For 10 films with (11-20) faces, the table gives the band gap and surface energy as calculated with r2SCAN. The calculations were run in VASP.

\begin{tabular}{lrrrr}
\hline
crystal & crystal structure & film & band gap (eV) & surface energy (J/m²) \\
\hline
GaInAsN(11-20) & P3m1 & 3.8 Å & 2.094 & 0.516 \\
ZnCuTeS(11-20) & R3m & 5.7 Å & 0.000 & 0.506 \\
GaIn4As5(11-20) & R3m & 8.5 Å & 1.218 & 0.549 \\
CaSiGe(11-20) & R3m & 5.8 Å & 0.000 & 0.971 \\
MgHfIn2O6(11-20) & P-3m1 & 5.2 Å & 2.239 & 1.095 \\
MgReN2(11-20) & P6\_3/mmc & 5.8 Å & 0.000 & 1.672 \\
ThAl2(11-20) & P6/mmm & 8.8 Å & 0.000 & 1.555 \\
GaAlN2(11-20) & R3m & 6.3 Å & 2.428 & 2.255 \\
CsCd4P3(11-20) & R-3m & 4.3 Å & 1.374 & 0.392 \\
Al3GaBiAs3(11-20) & R3m & 10.3 Å & 0.650 & 0.596 \\
\hline
\end{tabular}

In this table, the surface energy and the band gap show no clear relation to each other. Looking at the surface energy column, GaAlN2(11-20) comes out on top with 2.255 J/m² and CsCd4P3(11-20) at the bottom with 0.392 J/m².